### Table of calculated distance to the site's neighbours, substitution energy and maximum atomic spin moment: iron-doped crystals

We calculate the distance to the site's neighbours, substitution energy and maximum atomic spin moment of 6 iron-doped crystals with LDA, using the unnamed plane-wave code, and collect the values in the table below.

| crystal | crystal structure | defect | mean distance to neighbours (Å) | substitution energy (eV) | max. spin moment of an atom (μB) |
|---|---|---|---|---|---|
| MnZnS2 | P4/mmm | Fe-doped, cell of 32 atoms | 2.403 | 0.477 | 3.62 |
| CoO | R-3m | Fe-doped, cell of 28 atoms | 2.077 | -0.711 | 3.06 |
| CdPbTe2 | R-3m | Fe-doped, cell of 28 atoms | 2.794 | 2.060 | 3.05 |
| Rh | fcc | Fe-doped, cell of 27 atoms | 2.625 | -0.073 | 2.30 |
| Sr3CdIrO6 | R-3c | Fe-doped, cell of 44 atoms | 1.892 | -1.596 | 1.62 |
| CuC2S2N2 | – | Fe-doped, sheet, cell of 35 atoms | 1.810 | -1.647 | 0.73 |

Where the substitution energy is higher, the distance to the site's neighbours is mostly larger too. Fe-doped MnZnS2 departs from this tendency: its substitution energy is higher than that of Fe-doped Rh (0.477 eV against -0.073 eV), yet its distance to the site's neighbours is smaller (2.403 Å against 2.625 Å). Of all entries, Fe-doped CdPbTe2 reaches the largest distance to the site's neighbours (2.794 Å), while Fe-doped CuC2S2N2 shows the smallest (1.810 Å). Defect energies here are for neutral defects, with the pure elements as the reference for added or removed atoms.